**Calculated band gap, density and volume per atom of crystals of three elements**

The band gap, density and volume per atom shown here for 13 crystals of three elements are calculated values. VASP 6.6.1 was used, with SCAN0 as the method. No calculation is needed for the mean atomic mass, which is given by the formula.

| crystal | structure | mean atomic mass (u) | band gap (eV) | density (g/cm³) | volume per atom (Å³) |
|---|---|---|---|---|---|
| GaAlN2 | Cmmm | 31.18 | 5.39 | 4.648 | 11.14 |
| CdGeN2 | I-42d | 53.26 | 3.06 | 6.900 | 12.82 |
| LiAgS | half-Heusler | 48.96 | 2.27 | 4.652 | 17.47 |
| LaCuO2 | R-3m | 58.61 | 4.86 | 5.457 | 17.83 |
| LiAgSe | half-Heusler | 64.59 | 1.75 | 5.564 | 19.28 |
| CdGeP2 | I-42d | 61.75 | 2.63 | 4.647 | 22.06 |
| LiAgTe | half-Heusler | 80.80 | 2.02 | 5.992 | 22.39 |
| CdGeAs2 | I-42d | 83.72 | 1.29 | 5.644 | 24.63 |
| ZnAl2Te4 | P-42m | 89.96 | 3.18 | 4.942 | 30.23 |
| Al2HgTe4 | P-42m | 109.28 | 2.29 | 5.688 | 31.90 |
| Li2SnTe3 | Imm2 | 85.90 | 1.96 | 4.444 | 32.09 |
| Al2CdTe4 | P-42m | 96.68 | 3.11 | 4.983 | 32.22 |
| CaAl2Te4 | P-42m | 86.35 | 2.80 | 3.928 | 36.51 |

A tendency can be seen for the volume per atom to be larger in crystals whose mean atomic mass is higher. Al2HgTe4 and CaAl2Te4 go against this. Although the mean atomic mass of Al2HgTe4 (109.28 u) is higher than that of CaAl2Te4 (86.35 u), a smaller volume per atom is obtained for Al2HgTe4: 31.90 Å³ against 36.51 Å³. The volume per atom increases at every step down the group in the series LiAgS 17.47 Å³, LiAgSe 19.28 Å³, LiAgTe 22.39 Å³. A mean volume per atom of 30.89 Å³ is found for the 6 crystals that contain tellurium, compared with 17.89 Å³ for the rest. The largest volume per atom in the table is found for CaAl2Te4 (36.51 Å³), the smallest for GaAlN2 (11.14 Å³).